Band gap and lattice parameter c computed for crystals of space group R-3

The table listed the band gap and lattice parameter c of 10 crystals of space group R-3, calculated with revPBE in SIESTA.

```
crystal    band gap (eV)   c (Å)
La2HgSnO6            1.6  14.657
CaLu2CrO6            0.0  13.825
MgTiAl2O6            3.1  14.126
CaSnF6               4.9  15.219
LiBiO3               0.8  15.029
CdSnF6               3.6  15.166
CuSnF6               0.0  14.318
LiNbO3               3.9  14.699
CaLa2SnO6            3.6  14.576
CaLa2CrO6            0.0  13.728
```

The largest lattice parameter c was calculated for CaSnF6, at 15.219 Å, and the smallest lattice parameter c for CaLa2CrO6, at 13.728 Å. A larger band gap mostly went together with a larger lattice parameter c. Not every crystal followed this tendency. CaLa2SnO6, with a band gap of 3.6 eV, had a larger band gap than LiBiO3 (0.8 eV), yet its lattice parameter c of 14.576 Å was smaller than the 15.029 Å of LiBiO3. A mean lattice parameter c of 14.377 Å was found for the 7 crystals that contain oxygen, compared with 14.901 Å for the remainder. The band gaps from revPBE were likely to be smaller than measured ones, which is usual for this method.